Below are 13 crystals that contain nitrogen. Their longitudinal speed of sound, formation energy and Young's modulus come from MACE-MPA-0 calculations carried out in MACE. The mean atomic mass was obtained from the chemical formula rather than from the calculations.

<table>
<tr><th>crystal</th><th>longitudinal speed of sound (km/s)</th><th>formation energy (eV/atom)</th><th>Young's modulus (GPa)</th><th>mean atomic mass (u)</th></tr>
<tr><td>La2Si3N4O3 (P-42_1m)</td><td>7.352</td><td>-2.207</td><td>208.36</td><td>38.8</td></tr>
<tr><td>Ti4VN5 (R-3m)</td><td>8.810</td><td>-1.622</td><td>358.37</td><td>31.2</td></tr>
<tr><td>HfTi2CN2 (I4mm)</td><td>7.923</td><td>-1.556</td><td>441.26</td><td>52.4</td></tr>
<tr><td>Sc3InN4 (C2/m)</td><td>8.144</td><td>-1.401</td><td>316.43</td><td>38.2</td></tr>
<tr><td>TiTaN2 (R-3m)</td><td>6.188</td><td>-1.395</td><td>269.10</td><td>64.2</td></tr>
<tr><td>Hf3C2N (P-3m1)</td><td>6.370</td><td>-1.347</td><td>463.86</td><td>95.6</td></tr>
<tr><td>Ta5V5N12 (P321)</td><td>6.160</td><td>-1.060</td><td>297.60</td><td>60.3</td></tr>
<tr><td>Ti2Mo2CN3 (Imm2)</td><td>8.162</td><td>-0.821</td><td>327.79</td><td>42.7</td></tr>
<tr><td>TaNb2CN2 (P3m1)</td><td>7.108</td><td>-0.765</td><td>339.77</td><td>67.8</td></tr>
<tr><td>Nb2V2CN3 (Imm2)</td><td>8.014</td><td>-0.728</td><td>285.08</td><td>42.7</td></tr>
<tr><td>Al2B4PN5 (C222)</td><td>10.761</td><td>-0.724</td><td>300.01</td><td>16.5</td></tr>
<tr><td>Ta3W3N4 (P4mm)</td><td>5.095</td><td>-0.657</td><td>261.80</td><td>115.0</td></tr>
<tr><td>VWN2 (P-3m1)</td><td>7.214</td><td>-0.603</td><td>425.54</td><td>65.7</td></tr>
</table>

The longitudinal speed of sound ranges from 5.095 km/s for Ta3W3N4 to 10.761 km/s for Al2B4PN5. Comparing any two crystals, the one with the higher mean atomic mass usually has the lower longitudinal speed of sound. TaNb2CN2 and Ta5V5N12 go against this tendency: TaNb2CN2 has the higher mean atomic mass (67.8 u against 60.3 u), yet its longitudinal speed of sound, 7.108 km/s, is higher than that of Ta5V5N12, 6.160 km/s. The 4 crystals that contain tantalum have a mean longitudinal speed of sound of 6.138 km/s, the others one of 8.083 km/s.

Some of the crystals here exist only on paper. Calculations of this type do not decide whether they can be made.